Let's look at 16 films that contain sodium. We use the unnamed code with PBE to calculate their minimum direct gap, mean nearest-neighbour distance and ionisation energy, and the table sums them up.

| crystal | crystal structure | film | minimum direct gap (eV) | mean nearest-neighbour distance (Å) | ionisation energy (eV) |
|---|---|---|---|---|---|
| NaGe2N3(110) | Cmc2_1 | 15.1 Å | 2.18 | 1.92 | 4.638 |
| NaCuO2(010) | C2/m | 6.9 Å | 0.58 | 1.86 | 4.143 |
| Na3ScCl6(010) | P2_1/c | 7.2 Å | 3.66 | 2.52 | 7.031 |
| Na4MgTe2Cl2(100) | I4/mmm | 11.8 Å | 1.86 | 2.76 | 4.302 |
| Na3BiO4(100) | I-42m | 13.1 Å | 0.72 | 2.12 | 5.850 |
| Na3LiI4(10-10) | R-3m | 6.5 Å | 1.91 | 2.91 | 4.372 |
| NaSnP(11-20) | P6_3mc | 5.9 Å | 1.13 | 2.65 | 4.200 |
| Na2Nb2SO5(10-11) | – | 9 Å, S at the surface | 2.89 | 2.03 | 6.372 |
| Na6BiSb(11-20) | P-6m2 | 10.9 Å | 0.28 | 3.12 | 3.406 |
| NaNbO3(10-11) | – | 9 Å, O at the surface | 3.97 | 1.97 | 6.407 |
| K2NaAlAs2(010) | Ibam | 15.1 Å | 0.98 | 2.88 | 2.028 |
| NaLuSeS(110) | I4_1md | 11.9 Å | 2.20 | 2.67 | 4.967 |
| Na5La3Lu2O10(110) | – | 8 Å, Lu at the surface | 2.00 | 2.23 | 4.290 |
| NaCuCl2(11-20) | P3m1 | 6.1 Å | 2.27 | 2.36 | 4.816 |
| K3Na2Cl5(110) | – | 11 Å, Na at the surface | 3.90 | 2.95 | 6.319 |
| NaLaO2(110) | I4_1/amd | 8.5 Å | 1.71 | 2.30 | 3.380 |

If we compare any two crystals, the one with the larger minimum direct gap most often has the higher ionisation energy as well. Compare Na5La3Lu2O10(110) with Na3BiO4(100). With 2.00 eV against 0.72 eV, Na5La3Lu2O10(110) has the larger minimum direct gap, yet its ionisation energy of 4.290 eV comes out lower than the 5.850 eV we find for Na3BiO4(100). If we scan the minimum direct gap column, NaNbO3(10-11) comes out on top and Na6BiSb(11-20) ends up at the bottom. The 4 crystals that contain chlorine have a mean minimum direct gap of 2.92 eV, and the others have one of 1.71 eV.